Crystals of space group P-3m1, calculated minimum optical phonon frequency, volume per atom and maximum zone-centre phonon frequency without LO shift

The table lists the minimum optical phonon frequency, volume per atom and maximum zone-centre phonon frequency without LO shift of 15 crystals of space group P-3m1, calculated with CHGNet 0.3.0 in the chgnet package.

```
crystal     min. optical phonon at Γ (cm⁻¹)  volume per atom (Å³)  max. phonon at Γ, no LO shift (cm⁻¹)
Gd2O3                                  90.9                 14.50                                449.77
Ta2NbO6                                86.4                 10.57                                555.86
VMoN2                                  69.4                  9.39                                488.03
Fe2Si                                  60.4                 10.82                                271.67
K3BrCl2                                47.0                 29.42                                108.28
Si5Ge                                  41.5                 20.91                                400.56
Sr2MnGeO6                              36.9                 13.15                                676.88
Sn3Se2S                                28.4                 26.84                                139.26
In3Pt2                                 19.5                 20.96                                103.70
Ga3Pt2                                -46.3                 17.18                                158.11
FeNi2O3                               -49.3                  9.74                                379.45
Sr2MnSiO6                             -75.6                 12.50                                723.48
CoNiTe2                               -86.8                 18.08                                238.75
Cd3Se2S                              -109.8                 23.08                                122.46
La3Al2FeO9                           -138.2                 11.46                                736.29
```

Crystals with a higher maximum zone-centre phonon frequency without LO shift mostly have a smaller volume per atom. An exception: the maximum zone-centre phonon frequency without LO shift of Sr2MnGeO6 is higher than that of FeNi2O3 (676.88 cm⁻¹ against 379.45 cm⁻¹), but its volume per atom is larger (13.15 Å³ against 9.74 Å³).

Imaginary phonon frequencies appear in the table as negative values. A structure with such a frequency is not stable in the form computed.